## Sulfur vacancies: outward shift of the neighbours, defect formation energy and maximum shift of a host atom

Calculated outward shift of the neighbours, defect formation energy and maximum shift of a host atom are given for 9 sulfur vacancies. The calculations used rev-vdW-DF2 and were run in CP2K.

```
crystal   crystal structure                                                                                         defect  mean outward shift of neighbours (Å)  defect formation energy (eV)  max. shift of a host atom (Å)
NbW2SnS8              P-6m2                                                      S vacancy (site 1 of 4), cell of 35 atoms                                 0.024                         4.102                            0.1
W3Se2S4                P3m1                                                      S vacancy (site 1 of 4), cell of 35 atoms                                −0.062                         3.632                            0.1
Ta2ReWS8               Pmm2                                             S vacancy (next to 2 Ta and 1 W), cell of 23 atoms                                −0.080                         3.342                            0.1
TaWS4                 P-6m2                                                     S vacancy (next to 3 Ta), cell of 23 atoms                                 0.151                         3.242                            0.3
HfNbS4                P-3m1                                                     S vacancy (next to 3 Hf), cell of 23 atoms                                 0.005                         4.173                            0.0
PtSnS4                 P2/m  S vacancy (next to 2 Pt and 1 Sn), −2.25% biaxial strain in the (001) plane, cell of 23 atoms                                 0.052                         2.038                            0.2
ReMo3S8                Pmm2                                                      S vacancy (site 2 of 4), cell of 23 atoms                                −0.043                         1.845                            0.1
TaS2               P6_3/mmc                                                                    S vacancy, cell of 23 atoms                                 0.180                         1.113                            0.4
Hf5SeS9                P3m1                                                      S vacancy (site 8 of 9), cell of 44 atoms                                 0.290                         4.519                            0.3
```

The largest outward shift of the neighbours in the table belongs to the S vacancy in Hf5SeS9 (0.290 Å), the smallest to the S vacancy in Ta2ReWS8 (−0.080 Å). The maximum shift of a host atom and the outward shift of the neighbours broadly rise together: a larger maximum shift of a host atom usually comes with a larger outward shift of the neighbours. The tendency does not hold for the S vacancy in Ta2ReWS8 compared with the S vacancy in HfNbS4. With a larger maximum shift of a host atom (0.1 Å, against 0.0 Å for the S vacancy in HfNbS4), the S vacancy in Ta2ReWS8 has a smaller outward shift of the neighbours, −0.080 Å against 0.005 Å. Only neutral defects are considered. Atoms are exchanged with the pure elements.